# Computed mean nearest-neighbour distance and surface energy of films that contain caesium

The table lists mean nearest-neighbour distance and surface energy for 11 films that contain caesium, all calculated with SevenNet-l3i5 in SevenNet.

```
crystal            crystal structure    film  mean nearest-neighbour distance (Å)  surface energy (J/m²)
Cs2PtI3Cl3(11-20)                R3m  16.1 Å                                2.755                  0.030
CsIBr2(10-10)                   R-3m  14.8 Å                                2.985                  0.038
CsNa2Bi(110)                 Heusler   8.6 Å                                3.455                  0.053
CsTlI2(10-10)                  P-3m1   4.5 Å                                3.556                  0.076
Cs3K2AgSb2(11-20)               R-3m   9.3 Å                                3.334                  0.119
CsRbGeF6(110)                  F-43m  12.7 Å                                2.103                  0.142
CsNaAu2(110)                  P4/mmm   8.3 Å                                3.184                  0.154
Cs2O(11-20)                     R-3m  12.4 Å                                2.717                  0.221
Cs2YAgF6(110)                  Fm-3m   6.6 Å                                2.365                  0.223
Cs3AlF6(110)                   Fm-3m   9.8 Å                                2.189                  0.303
CsC8(10-10)                   P6/mmm   4.3 Å                                1.497                  2.075
```

In mean nearest-neighbour distance, the table spanned 1.497 Å (CsC8(10-10)) to 3.556 Å (CsTlI2(10-10)). A tendency showed between mean nearest-neighbour distance and surface energy: as one rose, the other mostly fell. CsTlI2(10-10) and Cs2PtI3Cl3(11-20) did not fit the tendency. CsTlI2(10-10) had the larger mean nearest-neighbour distance, 3.556 Å against 2.755 Å, and still the higher surface energy, 0.076 J/m² against 0.030 J/m².